## Table of gap between filled and empty levels and defect formation energy for point defects in crystals that contain zinc

VASP was used with PBEsol to calculate the gap between filled and empty levels and defect formation energy of 9 point defects in crystals that contain zinc. The table gives the results.

```
crystal    crystal structure                                                                      defect  gap between filled and empty levels (eV)  defect formation energy (eV)
Zn3HgSeS3               P3m1                                          S-on-Se antisite, cell of 32 atoms                                      0.79                          -0.3
Zn3Cd2S5                 R3m                                           Zn interstitial, cell of 31 atoms                                      0.29                           2.4
Ba2ZnN2               I4/mmm                                           Ba interstitial, cell of 26 atoms                                      0.00                           2.3
Zn2SiO4                I-42d                                                Zn vacancy, cell of 27 atoms                                      0.00                           6.4
Zn3Te2Se                P3m1                           Te-on-Se antisite (site 2 of 2), cell of 36 atoms                                      0.74                           0.4
Zn2GeO4                I-42d                                           Li interstitial, cell of 29 atoms                                      0.00                          -0.1
MgZnO2                Pmn2_1  Zn-on-Mg antisite, +2% biaxial strain in the (001) plane, cell of 32 atoms                                      1.68                           2.5
MgZn3Te4               I-42m                                  Zn vacancy (site 2 of 2), cell of 31 atoms                                      0.00                           2.4
MgZnSn2O6                 R3                                         Sn-on-Mg antisite, cell of 40 atoms                                      0.58                           4.8
```

The table shows no clear relation between the defect formation energy and the gap between filled and empty levels. The defects considered are neutral. Energies use the pure elements as the source and sink of atoms.